Listed below are 18 point defects in crystals that contain silicon together with their distance to the site's neighbours, substitution energy and change in volume per atom, as calculated with PET-OMAD-S using UPET.

\begin{tabular}{lrrrrr}
\hline
crystal & crystal structure & defect & mean distance to neighbours (Å) & substitution energy (eV) & change in volume (\%) \\
\hline
Si3GeSnC3 & P3m1 & P-doped, cell of 32 atoms & 1.807 & 0.0 & -0.02 \\
MoSi5C6 & Cm & N-doped, cell of 36 atoms & 1.923 & -2.0 & -0.57 \\
TaSiC2 & P3m1 & Al-doped, cell of 36 atoms & 2.056 & -0.3 & 0.77 \\
Si7C & C2/m & N-doped, cell of 32 atoms & 2.077 & -1.1 & -0.56 \\
Si & R-3m & P-doped, −2.4\% biaxial strain in the (111) plane, cell of 32 atoms & 2.305 & 0.0 & -0.23 \\
Co3NiSi8 & Pm-3m & As-doped, cell of 24 atoms & 2.335 & 0.9 & 1.17 \\
VCoSi & I-4m2 & Nb-doped, −1\% biaxial strain in the (001) plane, cell of 24 atoms & 2.366 & 0.0 & 0.92 \\
Si5Ge5SnC & Pm & Al-doped, cell of 24 atoms & 2.385 & -0.9 & 0.56 \\
Si3Ge4Sn & R3m & Al-doped, cell of 32 atoms & 2.427 & -0.2 & -1.44 \\
SiGe & Pm & Al-doped, cell of 32 atoms & 2.443 & 0.3 & 0.69 \\
NiSi2 & Immm & In-doped, +2\% biaxial strain in the (110) plane, cell of 24 atoms & 2.471 & 0.8 & 1.83 \\
Si7Ge & Pmm2 & Sn-doped, cell of 32 atoms & 2.536 & 0.5 & 1.44 \\
SiGe3 & P6\_3mc & Sb-doped, cell of 32 atoms & 2.626 & 0.7 & 2.18 \\
TaWSi2Ge2 & Amm2 & Al-doped, cell of 36 atoms & 2.694 & -0.1 & 0.05 \\
NbSi2 & P6\_422 & Ta-doped, cell of 27 atoms & 2.696 & 0.2 & -0.08 \\
LiRh2Si2 & P4/mbm & In-doped, cell of 30 atoms & 2.700 & 1.3 & 2.51 \\
YSi2 & P6/mmm & Hf-doped, cell of 36 atoms & 2.983 & 1.3 & -1.41 \\
ZrFePdSi2 & I-4m2 & Na-doped, cell of 25 atoms & 3.051 & 2.6 & 1.11 \\
\hline
\end{tabular}

The distance to the site's neighbours and the substitution energy tend to rise together: where the distance to the site's neighbours is larger, the substitution energy is mostly higher too. The comparison of Al-doped TaWSi2Ge2 with As-doped Co3NiSi8 departs from the trend: the distance to the site's neighbours is 2.694 Å for Al-doped TaWSi2Ge2 and 2.335 Å for As-doped Co3NiSi8, but the substitution energy is -0.1 eV and 0.9 eV, so Al-doped TaWSi2Ge2 has the lower value. Defect energies here refer to neutral defects and to atoms exchanged with the pure elements.